Computed mean nearest-neighbour distance and formation energy in a set of crystals of space group Imm2 that contain oxygen

This table holds calculated mean nearest-neighbour distance and formation energy for 19 crystals of space group Imm2 that contain oxygen. The method was MACE-MPA-0, and the program MACE 0.3.16.

| crystal | mean nearest-neighbour distance (Å) | formation energy (eV/atom) |
|---|---|---|
| AgAu3Bi4O8 | 2.108 | −0.8742 |
| HfNbSnO6 | 2.187 | −2.5656 |
| CaMgCuO3 | 2.003 | −2.0526 |
| TiGe3O8 | 1.819 | −1.9619 |
| HfTiTaO6 | 2.129 | −3.1152 |
| Si3Sn2O10 | 1.696 | −2.3350 |
| TiSnPb2O6 | 2.060 | −1.9912 |
| SrTi2PbO6 | 2.023 | −2.8841 |
| KNaLa2Ti4O12 | 2.067 | −3.1970 |
| LuYAl2O6 | 1.964 | −3.4519 |
| Zr2Si3O10 | 1.706 | −3.0426 |
| ZrHfPb2O6 | 2.118 | −2.6595 |
| HfNbGeO6 | 2.132 | −2.4937 |
| BaCaHf2O6 | 2.180 | −3.5036 |
| Cs2La2Sb2O | 2.890 | −1.1107 |
| LuYGa2O6 | 2.034 | −2.8133 |
| Ba3In2Te3O3 | 2.565 | −1.4866 |
| Zn3SeO2 | 2.089 | −1.1812 |
| BaSrHf2O6 | 2.210 | −3.5299 |

The highest formation energy in the table is that of AgAu3Bi4O8, at −0.8742 eV/atom, and the lowest is that of BaSrHf2O6, at −3.5299 eV/atom. No clear connection between the formation energy and the mean nearest-neighbour distance is apparent in these data. The 6 crystals that contain hafnium have a mean formation energy of −2.9779 eV/atom. The others have a mean of −2.1833 eV/atom.